This table contains 9 crystals that contain oxygen with their minimum direct gap, effective electron mass and effective hole mass, calculated with mBJ in VASP. Before the property calculations, each structure was relaxed with LDA. Mean atomic mass is derived from the formula, not from the calculations.

| crystal | minimum direct gap (eV) | electron mass (mₑ) | mean atomic mass (u) | hole mass (mₑ) |
|---|---|---|---|---|
| LiAlO2 (R-3m) | 8.799 | 0.576 | 16 | 2.121 |
| LuScO3 (P3m1) | 5.669 | 1.206 | 54 | 0.985 |
| Li2TaSbO6 (R3) | 4.872 | 0.707 | 41 | 2.442 |
| Hf2SiGeO8 (C2/m) | 3.552 | 0.497 | 49 | 2.034 |
| ZrTiGe2O6 (I4mm) | 3.249 | 0.444 | 38 | 0.706 |
| TaAlGe2O6 (Fm-3m) | 2.897 | 0.333 | 45 | 0.497 |
| Mg3Cd5O8 (Pm) | 1.932 | 0.400 | 48 | 1.316 |
| SiGePb2O8 (C2/m) | 1.162 | 0.202 | 54 | 3.418 |
| SrCaPb2O6 (I-42m) | 0.845 | 0.254 | 64 | 0.728 |

Across the listed crystals, minimum direct gap and effective hole mass vary without a clear connection. Of all entries, SiGePb2O8 has the largest effective hole mass, at 3.418 mₑ, and TaAlGe2O6 the smallest, at 0.497 mₑ.